**Calculated values for sheets that contain tungsten, density of states near the Fermi level and energy above the bulk**

This memo covers 9 sheets that contain tungsten. Their density of states near the Fermi level and energy above the bulk come from PBE+D3(BJ) calculations run in VASP 6.6.1 and are given in the table that follows.

```
crystal            form  DOS within 0.2 eV of the Fermi level (states/eV per atom)  energy above the bulk (J/m²)
NbW3S8     single layer                                                      0.317                          0.60
ReW3Se2S6      2 layers                                                      0.353                          0.62
ReW2S6         2 layers                                                      0.484                          0.62
TiWMo2Te8      2 layers                                                      0.402                          0.70
W3MoTe7Se      2 layers                                                      0.249                          0.59
W2Te3Se        3 layers                                                      0.199                          0.65
ReWSe4         3 layers                                                      0.383                          0.60
WMoAs2I2       2 layers                                                      0.411                          0.60
NbWO4          2 layers                                                      0.336                          0.49
```

The highest energy above the bulk in the table belongs to TiWMo2Te8, and the lowest energy above the bulk belongs to NbWO4. There is no clear connection here between density of states near the Fermi level and energy above the bulk. The 3 crystals that contain tellurium have a mean energy above the bulk of 0.65 J/m². The others average 0.59 J/m².